**Calculated density and mean nearest-neighbour distance of crystals of two elements**

Each of the 7 crystals of two elements in the table was calculated with vdW-DF-cx in SIESTA 5.4.2, and the columns give the resulting density and mean nearest-neighbour distance.

```
crystal,density (g/cm³),mean nearest-neighbour distance (Å)
AgW3 (Fm-3m),16.953,2.76
TaNb (CsCl type),12.828,2.84
RuSe2 (Pa-3),7.909,2.50
Al3Ni (R-3m),4.009,2.54
CuW (P4/nmm),14.711,2.58
ZrTa6 (R-3),15.282,2.83
BN (Fmm2),2.374,1.46
```

In this table, density and mean nearest-neighbour distance tend to rise together. Against this tendency, AgW3 combines a higher density than TaNb (16.953 g/cm³ against 12.828 g/cm³) with a mean nearest-neighbour distance that is smaller (2.76 Å against 2.84 Å). Of all entries, AgW3 has the highest density, 16.953 g/cm³, and BN the lowest, 2.374 g/cm³.